Calculated Poisson's ratio, density and elastic constant C11 for crystals that contain oxygen

Calculated Poisson's ratio, density and elastic constant C11 for 16 crystals that contain oxygen (PET-MAD-S 1.6, UPET).

| crystal | structure | Poisson's ratio | density (g/cm³) | C11 (GPa) |
|---|---|---|---|---|
| BPO4 | I-4 | 0.103 | 2.77 | 147.8 |
| MgO | rock salt | 0.171 | 3.61 | 310.5 |
| SiO2 | P4_2/mnm | 0.195 | 4.27 | 425.7 |
| Li8TiO6 | P6_3cm | 0.213 | 2.35 | 151.3 |
| Sr2VAlO6 | P4/mmm | 0.220 | 5.27 | 326.1 |
| MoO3 | P6/mmm | 0.234 | 4.01 | 339.4 |
| KTaO3 | cubic perovskite | 0.234 | 6.99 | 394.4 |
| SrHfO3 | cubic perovskite | 0.238 | 7.48 | 362.7 |
| Mg4As2O9 | P-3c1 | 0.250 | 4.43 | 322.9 |
| Sr2VInO6 | P4/mmm | 0.260 | 5.66 | 291.1 |
| MgTiO3 | R-3 | 0.268 | 3.90 | 320.9 |
| HfO2 | P4_2/mnm | 0.291 | 9.30 | 283.4 |
| ZrHfGe2O8 | I-4 | 0.310 | 7.23 | 423.9 |
| HfCd2GeO6 | R3 | 0.347 | 7.81 | 301.2 |
| Ra2SrP2O8 | R-3m | 0.353 | 6.13 | 99.8 |
| Zn4TeO7 | F-43m | 0.389 | 5.28 | 159.5 |

The highest Poisson's ratio in the table is that of Zn4TeO7 (0.389), the lowest that of BPO4 (0.103). The density broadly follows the Poisson's ratio: a higher Poisson's ratio usually comes with a higher density. The trend fails for Zn4TeO7 and SrHfO3. Although the Poisson's ratio of Zn4TeO7 is higher (0.389, against 0.238), its density is lower, at 5.28 g/cm³ against 7.48 g/cm³. Matching Poisson's ratio does not mean matching density here. MoO3 (0.234) has a density of 4.01 g/cm³, SrHfO3 (0.238) one of 7.48 g/cm³.